### Computed mean nearest-neighbour distance and density for a set of crystals that contain iodine

Using SevenNet-l3i5 as implemented in SevenNet, we computed the mean nearest-neighbour distance and density of 12 crystals that contain iodine, and the table shows them side by side. One column stands apart: the mean atomic mass follows from the composition, not from the calculations.

```
crystal	mean nearest-neighbour distance (Å)	density (g/cm³)	mean atomic mass (u)
RbI (CsCl type)	3.88	3.9	106.18
CsTlI2 (P-3m1)	3.65	4.8	147.77
CsRbSr2I6 (P4/mmm)	3.49	3.6	115.50
PbIBr (P4/nmm)	3.32	5.9	138.00
Cs3Sb2I9 (P-3m1)	3.26	4.2	127.45
LiI (rock salt)	3.01	4.1	66.92
Ag2IBr (C2/m)	2.88	6.4	105.64
Cs2PtI3Cl3 (R3m)	2.81	4.4	105.33
MgZnPI (Pc)	2.48	3.6	61.89
Ni2PI (Pmn2_1)	2.32	6.3	68.81
KAs4IO6 (P6/mmm)	2.11	3.9	46.81
NaIO3 (P2_13)	1.96	4.0	39.58
```

Across the table, mean nearest-neighbour distances run from 1.96 Å for NaIO3 to 3.88 Å for RbI. Crystals with a higher mean atomic mass tend to have a larger mean nearest-neighbour distance as well. PbIBr and RbI do not fit the pattern. The mean atomic mass of PbIBr, 138.00 u, is higher than that of RbI, 106.18 u, but its mean nearest-neighbour distance is smaller: 3.32 Å versus 3.88 Å.